Below are the Young's modulus, elastic constant C12 and elastic constant C44 of 9 crystals that contain manganese, as calculated using SevenNet-l3i5 in SevenNet.

| crystal | structure | Young's modulus (GPa) | C12 (GPa) | C44 (GPa) |
|---|---|---|---|---|
| MnSe | zinc blende | 15.72 | 53.89 | 7.3 |
| Mn2HgTe2Se | P3m1 | 31.05 | 35.51 | 9.9 |
| MnNiBi2 | P-3m1 | 73.12 | 55.57 | 39.2 |
| V2Mn | CdI2 type | 165.67 | 161.65 | 45.2 |
| MnFe2 | CdI2 type | 154.21 | 128.58 | 52.8 |
| TiMnN2 | P6_3/mmc | 240.08 | 206.04 | 63.9 |
| MnCrAs2 | P-3m1 | 128.82 | 94.86 | 69.5 |
| Mn3Pd | Cu3Au type | 181.56 | 272.95 | 83.5 |
| Mn3Sb | Cu3Au type | 231.38 | 140.52 | 102.2 |

On the whole, crystals with a higher Young's modulus also have a higher elastic constant C12. This does not hold for every pair. Mn2HgTe2Se has the higher Young's modulus (31.05 GPa against 15.72 GPa for MnSe), yet its elastic constant C12 is lower: 35.51 GPa against 53.89 GPa. For Young's modulus, the extremes are TiMnN2 at 240.08 GPa and MnSe at 15.72 GPa, the former being the highest and the latter the lowest in the table.